Calculated minimum optical phonon frequency, density, elastic constant C11 and Poisson's ratio for crystals of two elements

For 7 crystals of two elements, the minimum optical phonon frequency, density, elastic constant C11 and Poisson's ratio were computed at the rev-vdW-DF2 level with CP2K. The values are given in the table.

| crystal | structure | min. optical phonon at Γ (cm⁻¹) | density (g/cm³) | C11 (GPa) | Poisson's ratio |
|---|---|---|---|---|---|
| TiB2 | P6/mmm | 517.06 | 4.53 | 652.89 | 0.1208 |
| InN | wurtzite | 79.63 | 6.62 | 197.44 | 0.3193 |
| LaH2 | fluorite | 801.29 | 5.21 | 96.17 | 0.2906 |
| Ta3Nb | Fm-3m | 122.45 | 14.66 | 270.65 | 0.3577 |
| IrO2 | rutile | 182.89 | 11.60 | 323.01 | 0.3342 |
| Au3N | ReO3 type | −30.83 | 12.67 | 180.72 | 0.4165 |
| TaPt2 | I4/mmm | 110.34 | 19.49 | 310.46 | 0.3708 |

The extremes of the Poisson's ratio were 0.4165 for Au3N and 0.1208 for TiB2. The data showed a general tendency for the density to be higher where the Poisson's ratio was higher. The comparison of Au3N with Ta3Nb ran counter to this: a Poisson's ratio of 0.4165 against 0.3577 came with a density of 12.67 g/cm³ against 14.66 g/cm³, so the density of Au3N was lower. Negative entries in the phonon frequency table stood for imaginary frequencies. These indicated that the structure, as given, was not a stable form.